The following table holds work function and density of states near the Fermi level of 12 films that contain titanium, as computed with RPBE in GPAW 26.7.0. Before these calculations, another method, PBEsol, relaxes the crystal structures.

| crystal | crystal structure | film | work function (eV) | DOS within 0.2 eV of the Fermi level (states/eV per atom) |
|---|---|---|---|---|
| TiWSi4(010) | Amm2 | 5.0 Å | 4.6 | 0.55 |
| TiAlCo2(110) | – | 8 Å, Ti at the surface | 4.5 | 0.92 |
| ZrTiSi4(010) | Amm2 | 3.6 Å | 4.2 | 0.92 |
| TiSi(001) | Pnma | 9.9 Å | 4.0 | 0.83 |
| TiWC2(11-20) | – | 8 Å, Ti at the surface | 4.0 | 0.51 |
| TiVSi2(100) | Immm | 5.1 Å | 4.0 | 0.74 |
| HfTiCu2Ge2(100) | I4mm | 3.7 Å | 3.9 | 0.88 |
| TiSi2(001) | – | 11 Å, Ti at the surface | 3.6 | 0.58 |
| TiNb3C4(110) | – | 13 Å, Ti at the surface | 3.4 | 0.39 |
| Hf2Ti3Si10(001) | – | 11 Å, Hf at the surface | 3.4 | 0.46 |
| Ti7C2N5(100) | C2/m | 9.4 Å | 2.9 | 0.33 |
| HfTiN2(110) | P4/mmm | 6.6 Å | 2.3 | 0.42 |

The table shows the work function mostly following the density of states near the Fermi level: higher density of states near the Fermi level, larger work function. Compare HfTiCu2Ge2(100) with TiWSi4(010): the density of states near the Fermi level of HfTiCu2Ge2(100) is higher (0.88 states/eV per atom against 0.55 states/eV per atom), and still its work function is smaller, at 3.9 eV against 4.6 eV. The work function spans from 2.3 eV for HfTiN2(110) to 4.6 eV for TiWSi4(010).